Crystals of three elements: minimum optical phonon frequency, Young's modulus and longitudinal speed of sound

This screening covers 10 crystals of three elements. For each crystal, the minimum optical phonon frequency, Young's modulus and longitudinal speed of sound were computed at the SevenNet-l3i5+D3(BJ) level using SevenNet 0.13.0.

```
crystal	min. optical phonon at Γ (cm⁻¹)	Young's modulus (GPa)	longitudinal speed of sound (km/s)
Mg4NiO5 (C2/m)	194.3	267.3	8.6
LuScO3 (R3m)	114.4	162.2	6.0
GaAlP2 (P3m1)	95.9	105.4	6.6
ZnSiO3 (Imm2)	94.3	215.5	7.5
Ti2SN2 (Cmc2_1)	73.1	43.2	4.4
CdPdO3 (Cc)	55.0	48.4	4.2
GaInS3 (R3c)	49.8	36.4	4.4
ZnSiO3 (Cm)	44.7	128.3	6.3
GaIn2Sb3 (Cc)	27.4	37.1	3.3
Na5Cl4F (I4/mmm)	-109.3	32.1	4.5
```

Sorting by Young's modulus roughly sorts the crystals by minimum optical phonon frequency as well. Where the Young's modulus is higher, the minimum optical phonon frequency is usually higher. An example against the trend is ZnSiO3 (Cm). Its Young's modulus of 128.3 GPa exceeds the 43.2 GPa of Ti2SN2. Its minimum optical phonon frequency of 44.7 cm⁻¹ is nonetheless lower than that of Ti2SN2, which is 73.1 cm⁻¹. Of the crystals listed, 5 contain oxygen. These have a mean minimum optical phonon frequency of 100.5 cm⁻¹, compared with 27.4 cm⁻¹ for the remainder. Of all crystals listed, Mg4NiO5 has the highest minimum optical phonon frequency (194.3 cm⁻¹). Na5Cl4F has the lowest minimum optical phonon frequency (-109.3 cm⁻¹). Imaginary phonon frequencies appear in the table as negative values. A structure with at least one of them is not stable in this form.